The following table covers 8 crystals of four elements. The net spin moments per atom given there were calculated in VASP with LDA. The calculations used crystal structures that had previously been relaxed with PBEsol. Unlike the other columns, the mean atomic mass is taken from the formula rather than from the calculations.

```
crystal             net moment per atom (μB)  mean atomic mass (u)
HfMn3Fe3Ge6 (P2)                        0.67                    73
Co3NiSiPb (P3m1)                        0.14                    78
CaMn2CdBi4 (Pmm2)                       0.02                   137
InCoAu2Sn2 (Immm)                       0.10                   134
ZrFe6Si5Ge (P-6m2)                      0.48                    49
Sc2FeSbO6 (Cm)                          0.50                    36
MnFeCoNi (P2/m)                         0.88                    57
TaAl3Co6Ni2 (Pmm2)                      0.35                    61
```

There is a general tendency for the mean atomic mass to be lower where the net spin moment per atom is larger. An exception can be seen in HfMn3Fe3Ge6, whose net spin moment per atom (0.67 μB) is larger than that of ZrFe6Si5Ge (0.48 μB), while its mean atomic mass (73 u) is higher than that of ZrFe6Si5Ge (49 u). The net spin moment per atom is largest for MnFeCoNi and smallest for CaMn2CdBi4, at 0.88 μB and 0.02 μB. Taking separately the 4 crystals that contain iron, I find a mean net spin moment per atom of 0.63 μB, compared with 0.15 μB for the other crystals.